Table 1 lists the effective electron mass and effective hole mass of 6 crystals that contain germanium, calculated at the vdW-DF-cx level with VASP. The crystal structures used here had previously been relaxed with PBEsol. Mean atomic masses were taken from the formulas and are not results of the calculations.

```
crystal           electron mass (mₑ)  hole mass (mₑ)  mean atomic mass (u)
CsGeI2Br (Pmm2)                  0.2            0.08                 107.8
Si8GeSnC10 (Pm)                  0.3            0.62                  26.8
CsGeI2Cl (Pmm2)                  0.1            0.10                  99.0
Ba2SiGeO6 (P2_1)                 0.4            5.32                  47.1
Ba4SiGe3O12 (P1)                 0.5            3.78                  49.4
Ba4Si3GeO12 (P1)                 0.5            3.72                  44.9
```

Among the crystals listed, the largest effective hole mass is found for Ba2SiGeO6, at 5.32 mₑ, while CsGeI2Br has the smallest, at 0.08 mₑ. With few exceptions, the effective hole mass is larger where the effective electron mass is larger. One departure from this trend involves Ba4Si3GeO12 and Ba2SiGeO6: although the effective electron mass of Ba4Si3GeO12 is larger (0.5 mₑ versus 0.4 mₑ), its effective hole mass, 3.72 mₑ, is smaller than that of Ba2SiGeO6, 5.32 mₑ. The 3 crystals that contain oxygen have a mean effective hole mass of 4.27 mₑ, compared with 0.27 mₑ for the rest.